Silicon vacancies: defect formation energy and density of states near the Fermi level

This table holds defect formation energy and density of states near the Fermi level of 17 silicon vacancies. None of it is measured. I calculated everything with r2SCAN in GPAW.

| crystal | crystal structure | defect | defect formation energy (eV) | DOS within 0.4 eV of the Fermi level (states/eV per atom) |
|---|---|---|---|---|
| Ta3NbSiC3 | Immm | Si vacancy, cell of 31 atoms | −3.18 | 0.37 |
| Si5C3 | P3m1 | Si vacancy (site 3 of 5), cell of 31 atoms | −2.23 | 0.10 |
| TiSi2 | Cmcm | Si vacancy (8-fold site), cell of 29 atoms | 0.43 | 0.31 |
| HfTiSi3Ge | Cm | Si vacancy (next to 1 Ge, 1 Si and 4 Ti), cell of 23 atoms | 0.48 | 0.29 |
| ZrTi3Si8 | Amm2 | Si vacancy (next to 6 Si, 4 Ti and 2 Zr), cell of 35 atoms | 0.88 | 0.29 |
| Li2Si | R-3m | Si vacancy, cell of 23 atoms | 1.18 | 0.25 |
| FePdSi4 | R-3m | Si vacancy (7-fold site), cell of 23 atoms | 1.34 | 0.44 |
| TaAlSiC | R3m | Si vacancy, cell of 27 atoms | 1.47 | 0.28 |
| Si11C | Pm | Si vacancy (site 8 of 11), cell of 23 atoms | 2.25 | 0.05 |
| W2MoSi5Ge | Cm | Si vacancy (next to 3 Ge, 1 Mo, 2 Si and 4 W), cell of 26 atoms | 2.32 | 0.36 |
| WMo3Si4Ge4 | P4mm | Si vacancy (next to 4 Ge, 5 Mo and 1 Si), cell of 23 atoms | 2.47 | 0.38 |
| WSi2 | I4/mmm | Si vacancy, cell of 26 atoms | 2.64 | 0.33 |
| W3MoSi6Ge2 | Pm | Si vacancy (next to 1 Mo, 5 Si and 4 W), cell of 23 atoms | 2.82 | 0.36 |
| Nb2Mo2Si5Ge3 | Amm2 | Si vacancy (next to 1 Ge, 3 Mo, 2 Nb and 4 Si), cell of 35 atoms | 2.98 | 0.38 |
| WMoSi4 | P2_1/m | Si vacancy (next to 3 Mo, 5 Si and 2 W), cell of 23 atoms | 2.98 | 0.37 |
| Si3C | R-3m | Si vacancy (next to 3 C), cell of 31 atoms | 3.49 | 0.18 |
| NbSi3C4 | P3m1 | Si vacancy (site 3 of 3), cell of 31 atoms | 6.02 | 0.26 |

Sorting by defect formation energy gives no clear order in the density of states near the Fermi level.